## Crystals of the CsCl type: mean nearest-neighbour distance and Fermi velocity

I ran revPBE calculations in VASP for 8 crystals of the CsCl type, and the table gives the resulting mean nearest-neighbour distance and Fermi velocity. Note that the mean atomic mass column comes from the chemical formula, not from the calculations.

\begin{tabular}{lrrr}
\hline
crystal & mean nearest-neighbour distance (Å) & mean atomic mass (u) & mean Fermi velocity (×10⁵ m/s) \\
\hline
AlRu & 2.61 & 64.03 & 5.404 \\
LiMg & 3.01 & 15.62 & 9.185 \\
NbW & 2.81 & 138.37 & 7.651 \\
FeNi & 2.49 & 57.27 & 2.481 \\
TaMo & 2.81 & 138.45 & 7.289 \\
TiMo & 2.75 & 71.91 & 4.009 \\
WMo & 2.75 & 139.90 & 6.242 \\
ScPt & 2.88 & 120.02 & 7.509 \\
\hline
\end{tabular}

On the whole, the mean nearest-neighbour distance follows the Fermi velocity: where the Fermi velocity is higher, the mean nearest-neighbour distance is usually larger too. One departure from the trend: AlRu has a higher Fermi velocity than TiMo (5.404 ×10⁵ m/s versus 4.009 ×10⁵ m/s), while its mean nearest-neighbour distance is smaller (2.61 Å versus 2.75 Å). At the upper end of the mean nearest-neighbour distance values is LiMg with 3.01 Å. At the lower end is FeNi with 2.49 Å.